Crystals of space group R3m that contain selenium, calculated band gaps

Unnamed-code calculations with HSE06 gave the band gaps of the 7 crystals of space group R3m that contain selenium tabulated below. The crystal structures were relaxed beforehand with r2SCAN+rVV10. Unlike the other columns, the mean atomic mass comes from the formula alone.

| crystal | mean atomic mass (u) | band gap (eV) |
|---|---|---|
| WSe2 | 113.93 | 1.54 |
| MoSe2 | 84.63 | 1.41 |
| Sc2TeSe2 | 75.09 | 1.05 |
| Sb2TeSe2 | 105.81 | 0.61 |
| Sc2GeSe4 | 68.35 | 0.48 |
| GeBi2Se4 | 115.21 | 0.43 |
| Ga2TeSe2 | 85.00 | 0.00 |

The band gap shows no clear dependence on the mean atomic mass in these data. MoSe2 and Ga2TeSe2 are close in mean atomic mass, at 84.63 u and 85.00 u, yet far apart in band gap, at 1.41 eV and 0.00 eV. WSe2 has the largest band gap in the table (1.54 eV), Ga2TeSe2 the smallest band gap (0.00 eV).